Here are 6 point defects in crystals that contain vanadium, each with its density of states near the Fermi level and substitution energy as calculated by r2SCAN+D3(BJ). The calculations were run in GPAW.

```
crystal	crystal structure	defect	DOS within 0.4 eV of the Fermi level (states/eV per atom)	substitution energy (eV)
VMoS4	P-6m2	Sb-doped, cell of 24 atoms	0.13	4.494
VWTe2S2	P-6m2	Sb-doped, cell of 24 atoms	0.41	3.060
VWSe2S2	P3m1	P-doped, cell of 24 atoms	0.26	1.840
VMoTe3Se	P3m1	Sb-doped, cell of 24 atoms	0.46	1.271
VS2	CdI2 type	Te-doped, cell of 27 atoms	0.62	1.042
V2Se	P4/nmm	Br-doped, cell of 24 atoms	0.76	0.891
```

On the whole, the substitution energy and the density of states near the Fermi level move in opposite directions: where the substitution energy is higher, the density of states near the Fermi level is usually lower. Compare Sb-doped VWTe2S2 and P-doped VWSe2S2: the substitution energy is higher for Sb-doped VWTe2S2 (3.060 eV, against 1.840 eV), while the density of states near the Fermi level is higher (0.41 states/eV per atom, against 0.26 states/eV per atom). The density of states near the Fermi level ranges from 0.13 states/eV per atom for Sb-doped VMoS4 up to 0.76 states/eV per atom for Br-doped V2Se. The defects considered here are neutral, and their energies refer to atoms exchanged with the pure elements.